# Calculated mean nearest-neighbour distance and density of states near the Fermi level for films that contain tantalum

All values in the table come from PBEsol calculations in the unnamed plane-wave code, and they cover the mean nearest-neighbour distance and density of states near the Fermi level of 9 films that contain tantalum.

\begin{tabular}{lrrrr}
\hline
crystal & crystal structure & film & mean nearest-neighbour distance (Å) & DOS within 0.2 eV of the Fermi level (states/eV per atom) \\
\hline
Ta2AsP(11-20) & P-6m2 & 10.0 Å & 2.5032 & 0.55 \\
TaNb3C4(11-20) & R-3m & 7.9 Å & 2.1396 & 0.52 \\
Ta8Pt(100) & I4/mmm & 9.6 Å & 2.7598 & 1.09 \\
Ta3Nb2W5(100) & – & 8 Å, Nb at the surface & 2.6703 & 1.03 \\
Ta2NbTe6(010) & C2/m & 3.6 Å & 2.6635 & 0.83 \\
Ti2Ta2NbSi2Ge2(001) & – & 13 Å, Ti at the surface & 2.6046 & 0.95 \\
ZrTaCu(100) & I4mm & 8.6 Å & 2.7006 & 1.01 \\
Ti2Ta4C3(10-10) & – & 8 Å, Ti at the surface & 2.1170 & 0.78 \\
TiTaNb2Ru4(010) & – & 12 Å, Ti at the surface & 2.6135 & 1.12 \\
\hline
\end{tabular}

Looking at density of states near the Fermi level, TiTaNb2Ru4(010) comes out highest at 1.12 states/eV per atom and TaNb3C4(11-20) lowest at 0.52 states/eV per atom. Broadly speaking, a crystal with a higher density of states near the Fermi level also has a larger mean nearest-neighbour distance, but the pattern is not strict. Compare TiTaNb2Ru4(010) with ZrTaCu(100). The density of states near the Fermi level of TiTaNb2Ru4(010) is higher (1.12 states/eV per atom against 1.01 states/eV per atom), and still its mean nearest-neighbour distance of 2.6135 Å is smaller than that of ZrTaCu(100), which is 2.7006 Å.